## Calculated maximum shift of a host atom and density of states near the Fermi level of point defects in crystals that contain silicon

Using the unnamed code at the r2SCAN level, we obtain the maximum shift of a host atom and density of states near the Fermi level of 9 point defects in crystals that contain silicon, listed in the table.

```
crystal,crystal structure,defect,max. shift of a host atom (Å),DOS within 0.4 eV of the Fermi level (states/eV per atom)
Si5GeSnPb,Cm,"Sn-on-Si antisite (site 3 of 3), cell of 32 atoms",0.2,0.06
SiGe6Sn,R3m,"Si vacancy, cell of 31 atoms",0.2,0.13
Si2Ge3Sn,P3m1,"Si vacancy (site 2 of 2), cell of 23 atoms",0.3,0.18
Co3NiSi8,R-3m,"Co vacancy (site 2 of 2), cell of 35 atoms",0.0,0.23
Cu2SiTe3,Imm2,"Si-on-Te antisite (next to 2 Cu and 2 Si), cell of 30 atoms",0.3,0.28
Zr2SiC,Pmc2_1,"C-on-Si antisite, cell of 32 atoms",0.3,0.30
Nb3WSi8,Immm,"Si vacancy (site 3 of 3), cell of 35 atoms",0.1,0.34
Co7RuSi8,R3,"Si vacancy (site 4 of 4), cell of 31 atoms",0.1,0.34
ThRhSi3,I4mm,"Si vacancy (5-fold site), cell of 24 atoms",0.2,0.39
```

The Si vacancy in ThRhSi3 has the highest density of states near the Fermi level in the table (0.39 states/eV per atom), and the Sn-on-Si antisite in Si5GeSnPb has the lowest density of states near the Fermi level (0.06 states/eV per atom). Comparing the maximum shift of a host atom with the density of states near the Fermi level, we see no consistent pattern. For the 3 crystals that contain germanium, the mean density of states near the Fermi level is 0.12 states/eV per atom, compared with 0.31 states/eV per atom for the rest.